Calculations with MVS in VASP gave the band gaps listed here for 9 crystals that contain selenium. The structures had been relaxed beforehand with r2SCAN. The mean atomic mass followed directly from the chemical formula.

| crystal | mean atomic mass (u) | band gap (eV) |
|---|---|---|
| Mg3CdSe4 (P-43m) | 62.7 | 3.3 |
| MgCd3Se4 (P-43m) | 84.7 | 2.4 |
| MgCdSe2 (I-42d) | 73.7 | 2.9 |
| MgSe (zinc blende) | 51.6 | 4.0 |
| CdSe (zinc blende) | 95.7 | 1.9 |
| MgCdSe2 (P-4m2) | 73.7 | 2.8 |
| Mg2SeS (P-4m2) | 39.9 | 3.9 |
| Pt2TeSe (P4/mmm) | 149.2 | 0.0 |
| Mg2SeS (I-42d) | 39.9 | 4.2 |

The band gap ranged from 0.0 eV for Pt2TeSe to 4.2 eV for Mg2SeS (I-42d). A higher mean atomic mass tended to go with a smaller band gap. A counterexample was MgSe compared with Mg2SeS (P-4m2). Its mean atomic mass of 51.6 u exceeded the 39.9 u of Mg2SeS (P-4m2), but its band gap of 4.0 eV was larger than the 3.9 eV of Mg2SeS (P-4m2).